The table below lists the shear modulus and mean nearest-neighbour distance of 9 crystals of space group Pm-3m, all calculated with PBEsol in Quantum ESPRESSO 7.5.

```
crystal   shear modulus (GPa)  mean nearest-neighbour distance (Å)
Sr3PbTe4                   21                               3.2869
SrPb3Se4                   27                               3.0640
La4PSe3                    41                               3.0027
Na4Cl3F                    17                               2.7230
Y3PbC                      64                               2.6283
Ti3InGe                    42                               2.5229
HgPb3F8                    22                               2.4646
Sc3TlC                     88                               2.4356
LaB6                      134                               1.8473
```

As a rule, though with exceptions, the shear modulus is lower where the mean nearest-neighbour distance is larger. SrPb3Se4 and Na4Cl3F go against this. SrPb3Se4 has the larger mean nearest-neighbour distance of the two (3.0640 Å against 2.7230 Å), yet its shear modulus is higher: 27 GPa against 17 GPa. Sr3PbTe4 has the largest mean nearest-neighbour distance in the table at 3.2869 Å, and LaB6 the smallest at 1.8473 Å. HgPb3F8 and Sc3TlC have nearly the same mean nearest-neighbour distance (2.4646 Å and 2.4356 Å) but clearly different values of shear modulus: 22 GPa and 88 GPa.